### Point defects in crystals that contain silver compared by maximum gap near the Fermi level and maximum atomic spin moment

Calculated values of maximum gap near the Fermi level and maximum atomic spin moment are tabulated for 8 point defects in crystals that contain silver. The method is PBE and the program CP2K 2026.2.

| crystal | crystal structure | defect | max. gap near the Fermi level (eV) | max. spin moment of an atom (μB) |
|---|---|---|---|---|
| NaScAg2As2 | P-62m | Zr-doped, cell of 36 atoms | 0.203 | 0.5 |
| CrAgSe2 | R3m | Cl-doped, cell of 28 atoms | 0.432 | 3.5 |
| Ba2NaCu2AgO4 | P-1 | Pb-doped, cell of 30 atoms | 0.494 | 0.7 |
| SrCdAg4O4 | C2 | Ag vacancy (site 1 of 2), cell of 29 atoms | 0.615 | 0.1 |
| AgNO3 | R3c | N vacancy, cell of 39 atoms | 0.750 | 0.3 |
| AgHF2 | R-3m | O-doped, cell of 32 atoms | 1.389 | 0.3 |
| AlAgO2 | R-3m | Mg-doped, cell of 28 atoms | 1.455 | 0.1 |
| YAgF4 | R-3m | Ag vacancy, cell of 23 atoms | 2.940 | 0.2 |

The maximum gap near the Fermi level tends to fall as the maximum atomic spin moment rises. O-doped AgHF2 and the Ag vacancy in SrCdAg4O4 go against this: O-doped AgHF2 has the larger maximum atomic spin moment (0.3 μB against 0.1 μB), yet its maximum gap near the Fermi level is larger (1.389 eV against 0.615 eV).